For 9 crystals that contain barium, the table shows the densities of states near the Fermi level. These were obtained from LDA calculations in PySCF 2.15.1. All structures had first been relaxed with PBEsol. Unlike the other columns, the mean atomic mass comes from the formula alone.

```
crystal    structure  mean atomic mass (u)  DOS within 0.2 eV of the Fermi level (states/eV per atom)
BaPb            Cmcm                   172                                                       0.40
BaSn            Cmcm                   128                                                       0.39
BaZrTe3     P6_3/mmc                   122                                                       0.42
BaGe            Cmcm                   105                                                       0.35
Ba2N            R-3m                    96                                                       0.65
BaSi            Cmcm                    83                                                       0.35
BaSi2          P-3m1                    64                                                       0.33
BaO2        fluorite                    56                                                       2.96
Ba2MnFeO6     P4/mmm                    48                                                       0.35
```

At the top of the range in density of states near the Fermi level stands BaO2, with 2.96 states/eV per atom. At the bottom stands BaSi2, with 0.33 states/eV per atom. The data give no clear trend between the density of states near the Fermi level and the mean atomic mass.